Crystals of two elements: maximum zone-centre phonon frequency without LO shift, minimum optical phonon frequency and volume per atom

Ran 8 crystals of two elements in Quantum ESPRESSO with PBEsol. The table lists the resulting maximum zone-centre phonon frequency without LO shift, minimum optical phonon frequency and volume per atom.

```
crystal    structure  max. phonon at Γ, no LO shift (cm⁻¹)  min. optical phonon at Γ (cm⁻¹)  volume per atom (Å³)
ScF3       ReO3 type                                 449.3                              130                  16.2
CaGe            Cmcm                                 222.4                               91                  24.0
SrPd2    cubic Laves                                 227.4                               81                  19.6
YAu2          I4/mmm                                 173.8                               80                  20.1
MnFe3           Pmm2                                 323.5                              168                   9.9
TeO3            R-3c                                 769.5                              191                  11.8
MnFe3           Cmmm                                 334.0                              109                  10.8
MgSe        P4_2/mnm                                 309.5                               24                  27.3
```

Trend: larger volume per atom, lower minimum optical phonon frequency. It holds for most rows, not all. ScF3 and MnFe3 (Cmmm) go against this. Volume per atom: 16.2 Å³ for ScF3, 10.8 Å³ for MnFe3 (Cmmm). Minimum optical phonon frequency: 130 cm⁻¹ for ScF3, 109 cm⁻¹ for MnFe3 (Cmmm). So ScF3 has the larger volume per atom but the higher minimum optical phonon frequency. The volume per atom of MgSe is the largest here, 27.3 Å³. That of MnFe3 (Pmm2) is the smallest, 9.9 Å³.